Calculated distance to the site's neighbours and change in volume per atom for a set of point defects in crystals that contain tellurium

The following table summarizes calculated distance to the site's neighbours and change in volume per atom for 15 point defects in crystals that contain tellurium. The calculations employed PET-OMat-S as implemented in UPET.

| crystal | crystal structure | defect | mean distance to neighbours (Å) | change in volume (%) |
|---|---|---|---|---|
| In8TeSeS6 | Cm | 12.5% Sn | 2.844 | -4.784 |
| HgTe | zinc blende | B-doped, cell of 32 atoms | 2.354 | -3.408 |
| B2Te5 | I4/m | As-doped, cell of 28 atoms | 2.921 | -1.163 |
| PdTe2 | CdI2 type | Ni-doped, cell of 27 atoms | 2.625 | -0.995 |
| Cd4TeSe3 | P3m1 | Al-doped, cell of 32 atoms | 2.609 | -0.778 |
| Cd4Te3Se | Amm2 | 12.5% Ga | 2.759 | -0.738 |
| Mg2Cd3Te3Se2 | Cm | Sb-doped, cell of 30 atoms | 2.764 | 0.220 |
| ZnTe | wurtzite | Ga-doped, cell of 36 atoms | 2.706 | 0.506 |
| ZnHg2Te3 | Imm2 | 6.67% Bi | 2.786 | 0.611 |
| ReMoTe2S2 | Imm2 | 25% As | 2.504 | 0.684 |
| BaTe2O6 | Cmcm | K-doped, cell of 36 atoms | 3.103 | 0.752 |
| In4PbTe3 | I4/mcm | 8.33% Br | 3.586 | 0.777 |
| ZnHgTeS | R3m | Bi-doped, cell of 28 atoms | 2.723 | 1.043 |
| MgHgTeSe | R3m | 25% In | 2.821 | 1.282 |
| Mg2Zn2TeSe3 | Fmm2 | 25% Ga | 2.668 | 2.410 |

For the crystals listed, the change in volume per atom shows no evident dependence on the distance to the site's neighbours. Among the crystals considered, In4PbTe3 with 8.33% Br has the largest distance to the site's neighbours (3.586 Å), while B-doped HgTe has the smallest (2.354 Å).